Values of band gap on the k-point mesh and formation energy for crystals that contain cadmium

The table below lists the band gap on the k-point mesh and formation energy of 8 crystals that contain cadmium, calculated with PBE+U in VASP. Zero stands for any gap under 0.1 eV.

| crystal | structure | gap on the k-point mesh (eV) | formation energy (eV/atom) |
|---|---|---|---|
| EuCd2Ni4 | I4/mcm | 0.0 | -0.04 |
| EuCd4Cu | P-62m | 0.0 | -0.18 |
| LiGd4Mg3Cd4 | Amm2 | 0.0 | -0.21 |
| Gd3Cd8Ir4 | Fm-3m | 0.0 | -0.24 |
| MnCd2O3 | Immm | 0.0 | -1.55 |
| LaCr3CdO7 | Cmm2 | 0.8 | -2.17 |
| V2CdO4 | I4_1/a | 1.6 | -2.24 |
| MnCd2FeF10 | P2_1/c | 2.2 | -2.62 |

There is a general tendency for the band gap on the k-point mesh to be smaller when the formation energy is higher. For the 3 crystals that contain oxygen, the mean formation energy comes to -1.99 eV/atom, whereas the other crystals average -0.66 eV/atom.